The table below lists the substitution energy and distance to the site's neighbours of 6 point defects in crystals that contain tantalum, all calculated with HSE06 in the unnamed code.

| crystal | crystal structure | defect | substitution energy (eV) | mean distance to neighbours (Å) |
|---|---|---|---|---|
| TaV2 | cubic Laves | Mn-doped, cell of 24 atoms | 0.531 | 2.42 |
| Ta2O5 | C2/c | In-doped, cell of 28 atoms | 9.382 | 2.12 |
| Ta5Te2 | – | Nb-doped, sheet, cell of 28 atoms | -0.033 | 3.07 |
| Ta2Si | I4/mcm | Ag-doped, cell of 24 atoms | 2.475 | 3.03 |
| TaC | rock salt | Cd-doped, cell of 54 atoms | 5.398 | 2.33 |
| TaAl3 | I4/mmm | In-doped, cell of 36 atoms | 1.091 | 2.87 |

The substitution energy is highest for In-doped Ta2O5 and lowest for Nb-doped Ta5Te2, at 9.382 eV and -0.033 eV respectively. On the whole, crystals with a higher substitution energy have a smaller distance to the site's neighbours, though the trend is not strict. One exception is Ag-doped Ta2Si against Mn-doped TaV2: Ag-doped Ta2Si has the higher substitution energy (2.475 eV against 0.531 eV), yet its distance to the site's neighbours is larger, at 3.03 Å compared with 2.42 Å.

All defects are taken as neutral, with energies referred to the pure elements for any atoms added or removed.